## Sheets that contain platinum and their calculated band gap, ionisation energy and electron affinity

The entries in the table are the band gap, ionisation energy and electron affinity of 10 sheets that contain platinum, computed with HSE06@PBE in GPAW. Before these calculations, the structures were relaxed with a different method, PBE+D3(BJ).

```
crystal	form	band gap (eV)	ionisation energy (eV)	electron affinity (eV)
PtO2	turned 180°, O over a deeper O	3.039	8.2	5.126
PdPtCl4	2 layers	2.441	7.4	4.945
PtS2	parallel, S over S	2.125	6.6	4.473
PtSnS4	3 layers	1.855	6.5	4.678
HfPtS4	3 layers	1.498	6.4	4.949
Hf4PtSe2S8	single layer	1.607	6.3	4.713
PtSe2	single layer	1.821	5.9	4.118
HfPtSe4	single layer	1.215	5.5	4.322
HfPt2Se6	single layer	1.226	5.5	4.304
PtTe2	single layer	0.968	4.9	3.943
```

The highest ionisation energy in the table belongs to PtO2 (8.2 eV), the lowest to PtTe2 (4.9 eV). As a rule, though not always, a crystal with a higher ionisation energy also has a larger band gap. An exception is found in HfPtS4 and PtSe2, where the crystal with the higher ionisation energy, HfPtS4 (6.4 eV against 5.9 eV), has the smaller band gap, 1.498 eV against 1.821 eV. Taking the 4 crystals that contain selenium as one group and the rest as another, the mean ionisation energy comes to 5.8 eV and 6.7 eV.